### Elastic constant C13, mean nearest-neighbour distance and density across crystals of space group P4/mmm that contain nickel

So we have 18 crystals of space group P4/mmm that contain nickel. For each, the table shows the elastic constant C13, mean nearest-neighbour distance and density, calculated with MEAM. The code was LAMMPS 22 Jul 2025.

| crystal | C13 (GPa) | mean nearest-neighbour distance (Å) | density (g/cm³) |
|---|---|---|---|
| MnFe2Ni2 | 126 | 2.5127 | 8.09 |
| FeCo6Ni7 | 170 | 2.4470 | 8.70 |
| Mn2FeNi9 | 143 | 2.5111 | 8.52 |
| FeCo2Ni | 187 | 2.4987 | 8.60 |
| Mn3Co2Ni | 162 | 2.4574 | 8.25 |
| Al5CoNi4 | 150 | 2.4794 | 5.98 |
| Mn4Co3Ni | 165 | 2.4558 | 8.26 |
| Fe7Co4Ni3 | 186 | 2.4627 | 8.22 |
| Mn3Fe2Ni5 | 153 | 2.4756 | 8.10 |
| Fe2CoNi | 184 | 2.4620 | 8.24 |
| Mn6FeNi7 | 146 | 2.4813 | 8.07 |
| CrFe2CoNi8 | 150 | 2.5055 | 8.55 |
| MnCoNi6 | 151 | 2.4969 | 8.69 |
| FeCoNi6 | 147 | 2.4937 | 8.72 |
| MnFe2Ni9 | 140 | 2.5078 | 8.55 |
| MnFe2CoNi8 | 140 | 2.5055 | 8.56 |
| Fe2Co3Ni5 | 166 | 2.4527 | 8.54 |
| Mn2FeNi | 139 | 2.4789 | 7.86 |

The elastic constant C13 runs from 126 GPa for MnFe2Ni2 up to 187 GPa for FeCo2Ni. The elastic constant C13 and the mean nearest-neighbour distance mostly pull in opposite directions. The crystals with the higher elastic constant C13 tend to have the smaller mean nearest-neighbour distance.

But look at CrFe2CoNi8 and Mn2FeNi. CrFe2CoNi8 has the higher elastic constant C13, 150 GPa against 139 GPa. Yet its mean nearest-neighbour distance is larger: 2.5055 Å against 2.4789 Å. Put FeCo2Ni and Mn3Co2Ni side by side as well. Elastic constant C13: 187 GPa for FeCo2Ni, 162 GPa for Mn3Co2Ni. So FeCo2Ni is the one with the higher elastic constant C13. Mean nearest-neighbour distance: 2.4987 Å for FeCo2Ni, 2.4574 Å for Mn3Co2Ni. Here the mean nearest-neighbour distance of FeCo2Ni is the larger one. Mean elastic constant C13: 163 GPa for the 12 crystals that contain cobalt, 141 GPa for the others.